### Computed outward shift of the neighbours, defect formation energy, maximum shift of a host atom and density of states near the Fermi level for point defects in crystals that contain arsenic

Below: outward shift of the neighbours, defect formation energy, maximum shift of a host atom and density of states near the Fermi level for 6 point defects in crystals that contain arsenic, as calculated with r2SCAN in VASP.

| crystal | crystal structure | defect | mean outward shift of neighbours (Å) | defect formation energy (eV) | max. shift of a host atom (Å) | DOS within 0.4 eV of the Fermi level (states/eV per atom) |
|---|---|---|---|---|---|---|
| YCuAs2 | P4/nmm | Y vacancy, cell of 31 atoms | −0.028 | 5.088 | 0.2 | 0.3 |
| NiAs | NiAs type | As-on-Ni antisite, cell of 32 atoms | 0.106 | 3.086 | 0.1 | 0.5 |
| AlIn2As2N | Imm2 | Al vacancy, cell of 29 atoms | 0.765 | 2.872 | 0.8 | 0.3 |
| Ti4AlAsC2 | P-6m2 | Al-on-As antisite, cell of 32 atoms | 0.068 | 1.196 | 0.1 | 0.4 |
| Sr2Sc2As2C | P-6m2 | C vacancy, cell of 27 atoms | 0.289 | 0.100 | 0.3 | 0.4 |
| AlGaAsN | P3m1 | Al-on-Ga antisite (4-fold site), cell of 32 atoms | −0.069 | −1.608 | 0.1 | 0.1 |

The Al vacancy in AlIn2As2N came out with the largest outward shift of the neighbours (0.765 Å), while the Al-on-Ga antisite in AlGaAsN had the smallest outward shift of the neighbours (−0.069 Å). In most cases, a crystal with a larger maximum shift of a host atom also showed a larger outward shift of the neighbours. One case ran the other way: the Y vacancy in YCuAs2, with the larger maximum shift of a host atom (0.2 Å against 0.1 Å for the As-on-Ni antisite in NiAs), had an outward shift of the neighbours of −0.028 Å, smaller than the 0.106 Å of the As-on-Ni antisite in NiAs. The defect energies were calculated for neutral defects, with atoms exchanged with the pure elements.